The following table gives 16 point defects in crystals that contain arsenic together with their substitution energy and distance to the site's neighbours, as obtained from r2SCAN calculations run in the unnamed code.

```
crystal,crystal structure,defect,substitution energy (eV),mean distance to neighbours (Å)
BaPd2As2,I4/mmm,"K-doped, cell of 25 atoms",1.82,3.515
In7Sb2As5,C2/m,"Se-doped, cell of 28 atoms",-1.49,2.903
In2SbAs,P3m1,"Sn-doped, cell of 36 atoms",0.95,2.767
In4SbAs2P,P3m1,"Sn-doped, cell of 32 atoms",1.23,2.746
GaInAs2,R3m,"Sn-doped, cell of 28 atoms",1.19,2.704
GaInSbAs,R3m,"Sn-doped, cell of 28 atoms",0.85,2.699
MgSnAsP,I2_12_12_1,"In-doped, cell of 40 atoms",1.60,2.623
Cu3AsS4,Pmn2_1,"Br-doped, cell of 32 atoms",0.25,2.608
InAs,zinc blende,"P-doped, cell of 32 atoms",2.62,2.539
Al2Ga2AsPN2,P2,"Sb-doped, cell of 32 atoms",2.27,2.509
CdAs2,I4_122,"Re-doped, cell of 24 atoms",3.61,2.458
Ti4Co4SbAs3,P-43m,"Nb-doped, cell of 24 atoms",1.46,2.458
ZnCdAs4,F222,"P-doped, cell of 24 atoms",0.00,2.438
Al6Sb3As2P,P3m1,"Si-doped, cell of 48 atoms",0.93,2.424
LiAsSe2,C2/m,"Si-doped, cell of 32 atoms",0.16,2.357
Al6As3P2N,P31m,"Er-doped, cell of 36 atoms",-0.88,2.268
```

In this table the substitution energy and the distance to the site's neighbours show no clear relation to each other. The distance to the site's neighbours is largest for K-doped BaPd2As2 (3.515 Å) and smallest for Er-doped Al6As3P2N (2.268 Å). It helps to split the table in two. Of the crystals, 3 contain aluminium, and their mean distance to the site's neighbours is 2.400 Å, whereas the other crystals have a mean of 2.678 Å.

All defects considered here are neutral, and their energies refer to atoms exchanged with the pure elements.